Maximum zone-centre phonon frequency without LO shift, effective electron mass, volume per atom and effective hole mass of crystals of space group R3

For 9 crystals of space group R3, maximum zone-centre phonon frequency without LO shift, effective electron mass, volume per atom and effective hole mass were computed. The method was PBE, and the program was VASP 6.6.1. The table shows the results. Compared with measurement, PBE usually overestimates volumes slightly. Densities are underestimated slightly as a result.

| crystal | max. phonon at Γ, no LO shift (cm⁻¹) | electron mass (mₑ) | volume per atom (Å³) | hole mass (mₑ) |
|---|---|---|---|---|
| NaLiNb2Se6 | 270 | 0.50 | 24.07 | 0.672 |
| Li2GeTeO6 | 728 | 0.55 | 9.79 | 2.143 |
| TaNbH2O6 | 1264 | 0.72 | 9.21 | 1.023 |
| ScGa2InO6 | 626 | 0.29 | 11.34 | 1.985 |
| Fe2SnPbO6 | 586 | 1.03 | 12.39 | 1.741 |
| Sc2AlN3 | 682 | 0.78 | 12.64 | 0.549 |
| NaLiNb2S6 | 443 | 0.61 | 20.98 | 1.249 |
| ScGa2BiO6 | 616 | 0.71 | 11.84 | 2.362 |
| Al5BN6 | 786 | 0.34 | 9.77 | 0.700 |

A higher maximum zone-centre phonon frequency without LO shift mostly goes with a smaller volume per atom. Sc2AlN3 and ScGa2BiO6 break the trend. The maximum zone-centre phonon frequency without LO shift is higher for Sc2AlN3 (682 cm⁻¹) than for ScGa2BiO6 (616 cm⁻¹). The volume per atom is larger for Sc2AlN3 (12.64 Å³) than for ScGa2BiO6 (11.84 Å³). TaNbH2O6 has the highest maximum zone-centre phonon frequency without LO shift in the table, 1264 cm⁻¹. The lowest maximum zone-centre phonon frequency without LO shift belongs to NaLiNb2Se6, with 270 cm⁻¹. 3 crystals contain lithium. Their mean maximum zone-centre phonon frequency without LO shift is 480 cm⁻¹. For the others it is 760 cm⁻¹.